Table: density of states near the Fermi level and defect formation energy, point defects in crystals that contain titanium

The table lists density of states near the Fermi level and defect formation energy for 13 point defects in crystals that contain titanium, all calculated with PBE in CP2K 2026.2.

| crystal | crystal structure | defect | DOS within 0.4 eV of the Fermi level (states/eV per atom) | defect formation energy (eV) |
|---|---|---|---|---|
| Ti2CdPb | I4/mmm | Cd interstitial, cell of 33 atoms | 0.95 | 4.0 |
| Ti2Ag | I4/mmm | Ag vacancy, cell of 26 atoms | 0.81 | 1.3 |
| TiAl3Ni2 | P-3m1 | Al-on-Ni antisite, cell of 24 atoms | 0.70 | 0.6 |
| Ti8Si7Ge | P2/m | Si vacancy (site 3 of 5), cell of 31 atoms | 0.68 | 1.9 |
| Ti2NbN3 | Immm | N vacancy (site 2 of 2), cell of 29 atoms | 0.44 | 2.2 |
| HfTiN2 | Cmmm | N vacancy (site 1 of 4), cell of 23 atoms | 0.43 | 3.2 |
| Ti3CN2 | P-3m1 | N-on-C antisite, cell of 24 atoms | 0.40 | -1.6 |
| ZrHf2TiN4 | Pmm2 | N vacancy (site 1 of 4), cell of 31 atoms | 0.38 | 3.5 |
| HfTi2N3 | P-3m1 | Hf vacancy, cell of 23 atoms | 0.35 | 2.8 |
| HfTi3CN3 | P4/mmm | Ti vacancy (next to 6 N), cell of 31 atoms | 0.34 | 3.2 |
| HfTiCN | R3m | H interstitial, cell of 29 atoms | 0.29 | 1.2 |
| TiTaSi4 | F222 | Ti-on-Ta antisite, cell of 36 atoms | 0.28 | -0.3 |
| HfTi4C2N3 | Cm | Ti vacancy (site 1 of 4), cell of 29 atoms | 0.25 | 4.9 |

Between the density of states near the Fermi level and the defect formation energy there is no clear connection in this set. Taking only the 6 crystals that contain hafnium gives a mean defect formation energy of 3.1 eV. All other entries give 1.2 eV. The highest defect formation energy in the table is that of the Ti vacancy in HfTi4C2N3 (4.9 eV), the lowest that of the N-on-C antisite in Ti3CN2 (-1.6 eV). The defect energies are for neutral defects, with atoms exchanged with the pure elements.